## Point defects in crystals that contain oxygen: calculated maximum gap near the Fermi level and maximum atomic spin moment

This table holds the maximum gap near the Fermi level and maximum atomic spin moment that I calculated for 11 point defects in crystals that contain oxygen. The calculations were done with HISS in the unnamed plane-wave code. Before these calculations, I had relaxed the crystal structures with HSE06.

```
crystal      crystal structure                      defect  max. gap near the Fermi level (eV)  max. spin moment of an atom (μB)
HfO2                    Pca2_1                     6.25% H                                4.56                              0.09
AuPO4                     C2/c  Sn-doped, cell of 36 atoms                                3.25                              0.58
BaSc2Se4O12                P-1  Fe-doped, cell of 38 atoms                                3.50                              3.10
Ca2SnO4                   Pbam   V-doped, cell of 28 atoms                                4.82                              0.86
SrCa4O5                   C2/m   P-doped, cell of 30 atoms                                1.99                              0.58
SrAl4O7                   C2/c   P-doped, cell of 24 atoms                                2.54                              0.42
Sr3Ti2O7                I4/mmm   P-doped, cell of 48 atoms                                2.04                              0.48
TiO2                  I4_1/amd  As-doped, cell of 30 atoms                                2.07                              0.46
NbAlO4                    C2/m  Sn-doped, cell of 36 atoms                                3.94                              0.46
Y2Si2O7                 P2_1/m   B-doped, cell of 44 atoms                                4.49                              0.40
ZrO2                    P2_1/c  Mn-doped, cell of 24 atoms                                3.95                              2.83
```

Comparing the maximum atomic spin moment with the maximum gap near the Fermi level, I find no consistent pattern. The largest maximum gap near the Fermi level in the table belongs to V-doped Ca2SnO4 (4.82 eV), the smallest to P-doped SrCa4O5 (1.99 eV). The 3 crystals that contain strontium have a mean maximum gap near the Fermi level of 2.19 eV. The others have a mean of 3.82 eV.